Crystals of four elements compared by density, bulk modulus, mean nearest-neighbour distance and Young's modulus

The table lists the density, bulk modulus, mean nearest-neighbour distance and Young's modulus of 11 crystals of four elements, all calculated with PET-OMat-S in UPET.

```
crystal              density (g/cm³)  bulk modulus (GPa)  mean nearest-neighbour distance (Å)  Young's modulus (GPa)
ZrWMo2N4 (P-3m1)              10.229              305.38                               2.1813                 498.63
Ta5NbC3N3 (Imm2)              12.533              286.49                               2.1182                 405.44
Zr2NbCN2 (I4mm)                7.248              245.03                               2.2476                 363.06
Ir2RuWO8 (P2/m)                9.877              254.53                               1.9756                 257.28
ZrTiSi2Ge2 (F222)              5.729              116.16                               2.6604                 198.57
Hf2CoNiSi2 (R3m)               9.147              152.05                               2.4876                 191.23
Al4CoNiIr2 (P4/mmm)            9.786              191.38                               2.5524                 150.79
ZrTiW2Si4 (Pmm2)               8.134              156.43                               2.5938                 132.82
Al3Ga4InAs8 (Pm)               4.570               60.57                               2.4926                  91.01
KCrSeS (R3m)                   3.770               48.59                               2.6618                  75.56
CsRbFe4As4 (Cmmm)              5.657               32.35                               2.5989                  50.45
```

KCrSeS reaches the largest mean nearest-neighbour distance in the table (2.6618 Å), while Ir2RuWO8 has the smallest (1.9756 Å). Crystals with a larger mean nearest-neighbour distance mostly have a lower bulk modulus.

Compare ZrWMo2N4 and Ir2RuWO8: the mean nearest-neighbour distance is 2.1813 Å for ZrWMo2N4 and 1.9756 Å for Ir2RuWO8, while the bulk modulus is 305.38 GPa and 254.53 GPa. Against the tendency, the bulk modulus of ZrWMo2N4 is higher. The comparison of Al4CoNiIr2 with Hf2CoNiSi2 gives one more exception. With 2.5524 Å, the mean nearest-neighbour distance of Al4CoNiIr2 is larger than the 2.4876 Å of Hf2CoNiSi2, but the bulk modulus of Al4CoNiIr2 is higher, 191.38 GPa against 152.05 GPa. ZrTiW2Si4 and CsRbFe4As4 have nearly the same mean nearest-neighbour distance, 2.5938 Å and 2.5989 Å, but clearly different bulk moduli, 156.43 GPa and 32.35 GPa.

These results say nothing about whether every crystal here can be made. Some of them exist only on paper.